Calculated band gaps across crystals that contain sodium

For 9 crystals that contain sodium, the band gaps listed here were calculated with PBEsol, using CP2K 2026.2. Prior to the calculations, PBE was used to relax the crystal structures. As for the mean atomic mass, it follows from the formula and involves no calculation.

| crystal | structure | band gap (eV) | mean atomic mass (u) |
|---|---|---|---|
| NaH2N | Fddd | 1.76 | 9.8 |
| Na2NbCuO4 | P-6m2 | 0.00 | 33.3 |
| RbNaNbSe2 | P3m1 | 0.00 | 71.9 |
| Na5NiSO2 | P4/mmm | 0.00 | 26.4 |
| Na3AuBr4 | I4/mmm | 0.24 | 73.2 |
| KNaNb2O6 | R3 | 3.93 | 34.4 |
| Na5CoSO2 | P4/mmm | 0.42 | 26.4 |
| Na5MnSO2 | P4/mmm | 0.00 | 26.0 |
| K4Na2Al2AsP3 | Cm | 1.25 | 35.3 |

In this table the band gap and the mean atomic mass show no clear relation.